**Crystals of space group Cmmm that contain palladium and their Poisson's ratio, lattice parameter c and density**

The following table gives the Poisson's ratio, lattice parameter c and density for 11 crystals of space group Cmmm that contain palladium. Every entry is the result of an EAM calculation performed with LAMMPS 22 Jul 2025.

```
crystal,Poisson's ratio,c (Å),density (g/cm³)
AuPd3,0.395,2.7901,14.0
AgPd3,0.384,2.7715,11.7
Fe2Ni2PdPt3,0.378,3.7706,14.9
Fe7PdPt8,0.374,2.6632,16.3
CuPd3,0.373,2.7260,11.2
Co2PdPt,0.365,2.6615,13.4
Fe9Pd2Pt,0.361,3.6661,10.1
CoNiPd2,0.354,2.6771,10.4
Co3Pd,0.349,2.6053,9.6
Co2NiPd,0.343,2.5999,9.6
CoNi2Pd,0.336,2.5948,9.7
```

No crystal in the table exceeds AuPd3 in Poisson's ratio (0.395), and none falls below CoNi2Pd (0.336). On the whole, crystals with a higher Poisson's ratio also have a higher density, although the rule is not without exceptions. A counterexample: AuPd3 (Poisson's ratio 0.395, density 14.0 g/cm³) and Fe7PdPt8 (Poisson's ratio 0.374, density 16.3 g/cm³). The Poisson's ratio of AuPd3 is higher, yet its density is lower. A steady rise of the Poisson's ratio appears in the series CuPd3 0.373, AgPd3 0.384, AuPd3 0.395, in which only one element changes, moving down a group. Fe7PdPt8 and CuPd3 have nearly the same Poisson's ratio, 0.374 and 0.373, but clearly different densities: 16.3 g/cm³ and 11.2 g/cm³. I have separated the 5 crystals that contain cobalt from the rest. Their mean Poisson's ratio is 0.349, against 0.378 for the others.